Estimated Vickers hardness and Debye temperature computed for crystals that contain germanium

Calculated quantities: estimated Vickers hardness and Debye temperature. Set: 12 crystals that contain germanium. Method: PBEsol. Program: VASP.

```json
[
  {"crystal": "GeSn2N4 (P2_1/m)", "estimated Vickers hardness (GPa)": 6, "elastic Debye temperature (K)": 364.58},
  {"crystal": "Si5GeSn2 (Amm2)", "estimated Vickers hardness (GPa)": 7, "elastic Debye temperature (K)": 384.96},
  {"crystal": "Si5Ge2Sn (Amm2)", "estimated Vickers hardness (GPa)": 7, "elastic Debye temperature (K)": 420.23},
  {"crystal": "Si3Ge5 (P-43m)", "estimated Vickers hardness (GPa)": 8, "elastic Debye temperature (K)": 424.49},
  {"crystal": "Si4GeSn (Imm2)", "estimated Vickers hardness (GPa)": 8, "elastic Debye temperature (K)": 427.61},
  {"crystal": "SiGe (R-3m)", "estimated Vickers hardness (GPa)": 9, "elastic Debye temperature (K)": 450.33},
  {"crystal": "Si2Ge (P3m1)", "estimated Vickers hardness (GPa)": 9, "elastic Debye temperature (K)": 497.58},
  {"crystal": "Si3Ge (R3m)", "estimated Vickers hardness (GPa)": 9, "elastic Debye temperature (K)": 522.15},
  {"crystal": "Si7Ge (P3m1)", "estimated Vickers hardness (GPa)": 9, "elastic Debye temperature (K)": 561.98},
  {"crystal": "Si4GeSnN8 (Pm)", "estimated Vickers hardness (GPa)": 12, "elastic Debye temperature (K)": 648.54},
  {"crystal": "Si3Ge3N8 (R3)", "estimated Vickers hardness (GPa)": 18, "elastic Debye temperature (K)": 769.23},
  {"crystal": "Si7GeC8 (F-43m)", "estimated Vickers hardness (GPa)": 27, "elastic Debye temperature (K)": 1062.08}
]
```

Of all entries, Si7GeC8 has the highest Debye temperature, 1062.08 K, and GeSn2N4 the lowest, 364.58 K. The data show a tendency for a higher estimated Vickers hardness to go with a higher Debye temperature.